# On the mean nearest-neighbour distance and band gap of crystals that contain magnesium

For 7 crystals that contain magnesium, the mean nearest-neighbour distance and band gap were computed with VASP 6.6.1 using r2SCAN. The values are collected in the table below.

| crystal | mean nearest-neighbour distance (Å) | band gap (eV) |
|---|---|---|
| Mg3Cd (P6_3/mmc) | 3.0888 | 0.000 |
| MgSn2Pb3Se6 (P3m1) | 2.9804 | 0.203 |
| MgBeGe2P4 (I-4) | 2.2812 | 1.489 |
| Mg2AgSb (Heusler) | 3.0219 | 0.000 |
| MgTe (R3m) | 2.7973 | 3.135 |
| MgIn2GeO6 (P-6m2) | 1.9546 | 0.427 |
| Mg6GaCu (Amm2) | 2.9428 | 0.000 |

- No crystal in the table exceeds Mg3Cd in mean nearest-neighbour distance (3.0888 Å), and none falls below MgIn2GeO6 (1.9546 Å).
- A larger band gap generally goes along with a smaller mean nearest-neighbour distance in this table.
- The tendency is not without exceptions. Thus MgTe has a larger band gap than MgIn2GeO6 (3.135 eV against 0.427 eV), yet its mean nearest-neighbour distance is larger: 2.7973 Å compared with 1.9546 Å.